Density of states near the Fermi level, mean nearest-neighbour distance and density of crystals that contain selenium

9 crystals that contain selenium listed. Their density of states near the Fermi level, mean nearest-neighbour distance and density were calculated with PBEsol, run in VASP. Mean atomic mass was taken from the chemical formula. No calculation involved.

```
crystal             DOS within 0.2 eV of the Fermi level (states/eV per atom)  mean nearest-neighbour distance (Å)  density (g/cm³)  mean atomic mass (u)
Li6SeC (P-6m2)                                                          0.105                               2.1773              2.1                  16.6
Cu2SeO (R-3m)                                                           0.426                               2.2382              7.5                  55.5
Ti2NiSe2S2 (Cm)                                                         0.381                               2.3859              5.4                  53.8
Cu2HgSnTeSeS2 (Cm)                                                      0.080                               2.3996              6.3                  89.6
VGaSe4 (Cmmm)                                                           0.571                               2.4508              5.6                  72.8
CoCuTeSe (R3m)                                                          0.651                               2.4776              8.1                  82.3
MgHfAg2Se4 (P-3m1)                                                      0.451                               2.4880              6.3                  91.8
Li2TaNbSe6 (R-3)                                                        0.126                               2.5552              6.0                  76.2
CaPd5Se (P4/mmm)                                                        0.369                               2.6102              9.3                  93.0
```

CaPd5Se has the largest mean nearest-neighbour distance in the table, 2.6102 Å. Li6SeC has the smallest, 2.1773 Å. Mean atomic mass and mean nearest-neighbour distance tend to rise together here. There are exceptions. One case that does not fit: Cu2HgSnTeSeS2 against Li2TaNbSe6. The mean atomic mass of Cu2HgSnTeSeS2 is higher (89.6 u against 76.2 u). Its mean nearest-neighbour distance is smaller (2.3996 Å against 2.5552 Å).